We ran G0W0@PBEsol calculations in VASP on 13 crystals with the zinc-blende structure, and the table shows the resulting minimum direct gaps. Structure relaxation was done separately with r2SCAN before the calculations shown here. The mean atomic mass is included for reference and is fixed by the formula, not by any calculation.

```
crystal	mean atomic mass (u)	minimum direct gap (eV)
MgSe	51.64	4.1
AlSb	74.37	2.2
CdSe	95.69	1.2
SiGe	50.36	2.5
GeC	42.32	4.4
AlP	28.98	4.1
AlAs	50.95	2.9
GaN	41.87	2.9
AlN	20.49	5.8
GaAs	72.32	1.3
CdS	72.23	1.8
CdTe	120.00	1.3
ZnTe	96.49	2.1
```

Of all the crystals in the table, AlN has the largest minimum direct gap at 5.8 eV, while CdSe has the smallest at 1.2 eV. Sorting the table by minimum direct gap shows the mean atomic mass mostly falling, so crystals with a larger minimum direct gap usually have a lower mean atomic mass. One exception to this is ZnTe, which has a larger minimum direct gap than GaAs (2.1 eV against 1.3 eV), yet its mean atomic mass of 96.49 u is higher than the 72.32 u of GaAs. MgSe and SiGe also go against the tendency. The minimum direct gap of MgSe is larger at 4.1 eV, compared with 2.5 eV for SiGe, but its mean atomic mass is higher, 51.64 u against 50.36 u.